### Computed Young's modulus and transverse speed of sound for crystals of space group C2/m

The table below lists the Young's modulus and transverse speed of sound of 6 crystals of space group C2/m, as calculated with SevenNet-l3i5 in SevenNet. It should be stated that the mean atomic mass follows from the formula alone and is not a calculated quantity.

```
crystal        Young's modulus (GPa)  mean atomic mass (u)  transverse speed of sound (km/s)
CaLaPd4As4                      34.5                  90.4                              1.26
Mg6CdHgF16                      92.5                  31.8                              2.91
Al4Co2NiCuRu4                  173.0                  62.7                              2.79
Ni5Pt                          186.2                  81.4                              2.46
Hf3VO8                         227.4                  59.5                              3.25
HfWMo2N4                       267.1                  76.3                              2.92
```

A higher transverse speed of sound is, for the most part, accompanied by a higher Young's modulus. This does not hold for Mg6CdHgF16 and Ni5Pt. The transverse speed of sound is 2.91 km/s for Mg6CdHgF16 and 2.46 km/s for Ni5Pt, while the Young's modulus is 92.5 GPa and 186.2 GPa, so the Young's modulus of Mg6CdHgF16 is lower. The highest Young's modulus in the table belongs to HfWMo2N4 (267.1 GPa), the lowest to CaLaPd4As4 (34.5 GPa). An almost identical transverse speed of sound, 2.91 km/s for Mg6CdHgF16 and 2.92 km/s for HfWMo2N4, does not lead to a similar Young's modulus. The values are 92.5 GPa and 267.1 GPa.